## Table of Poisson's ratio, elastic constant C11 and maximum zone-centre phonon frequency without LO shift, crystals of space group P4/mmm that contain rhodium

For 16 crystals of space group P4/mmm that contain rhodium, Poisson's ratio, elastic constant C11 and maximum zone-centre phonon frequency without LO shift were calculated with PET-OMat-S, using UPET. The results are tabulated below.

| crystal | Poisson's ratio | C11 (GPa) | max. phonon at Γ, no LO shift (cm⁻¹) |
|---|---|---|---|
| Ti2MnRh | 0.3136 | 314.3 | 357 |
| Al4CuRh | 0.3182 | 182.5 | 378 |
| Al4CoNiRh2 | 0.3503 | 196.8 | 416 |
| RhW | 0.2831 | 575.2 | 174 |
| Al2RhMo | 0.3226 | 293.6 | 376 |
| NbCo2Rh | 0.2631 | 339.8 | 234 |
| Al4Ni3Rh | 0.3329 | 192.2 | 386 |
| TaRh6W | 0.2612 | 401.2 | 218 |
| Al6NiPtRh4 | 0.3357 | 262.3 | 384 |
| Al4CuRh5 | 0.2819 | 296.8 | 384 |
| TaNbRh6 | 0.2580 | 379.7 | 214 |
| TiAl5Rh | 0.2626 | 212.8 | 358 |
| Al5RhWMo | 0.3145 | 214.3 | 353 |
| TaCo2Rh | 0.2637 | 366.4 | 246 |
| Al3Cu2Rh | 0.3804 | 146.7 | 341 |
| Mn2PdRh | 0.2789 | 182.2 | 255 |

In most pairs of crystals, the one with the higher maximum zone-centre phonon frequency without LO shift also has the higher Poisson's ratio. An exception: Al4CuRh5 has a higher maximum zone-centre phonon frequency without LO shift than Al3Cu2Rh (384 cm⁻¹, 341 cm⁻¹), while its Poisson's ratio of 0.2819 is lower than the 0.3804 of Al3Cu2Rh. The 9 crystals that contain aluminium have a mean maximum zone-centre phonon frequency without LO shift of 375 cm⁻¹. The others average 243 cm⁻¹.